Crystals that contain niobium, calculated minimum direct gap and effective hole mass

Listed: 8 crystals that contain niobium, with their minimum direct gap and effective hole mass from r2SCAN calculations in the unnamed plane-wave code. Structures: relaxed with PBEsol before these calculations.

| crystal | minimum direct gap (eV) | hole mass (mₑ) |
|---|---|---|
| NbCu3S4 (P-43m) | 2.268 | 0.8 |
| MgTaNbO6 (P-42_1m) | 2.883 | 2.0 |
| YNbO4 (P2_1) | 3.341 | 1.8 |
| LaNbO4 (Pmc2_1) | 3.378 | 1.3 |
| NbAlO4 (Pnc2) | 3.774 | 2.0 |
| Li2NbSbO6 (R-3) | 3.874 | 2.1 |
| Y2TaNbO8 (C2) | 4.396 | 1.8 |
| Li7NbO6 (R3) | 4.522 | 1.2 |

The minimum direct gap is largest for Li7NbO6 (4.522 eV) and smallest for NbCu3S4 (2.268 eV). Effective hole mass and minimum direct gap appear unrelated in these data.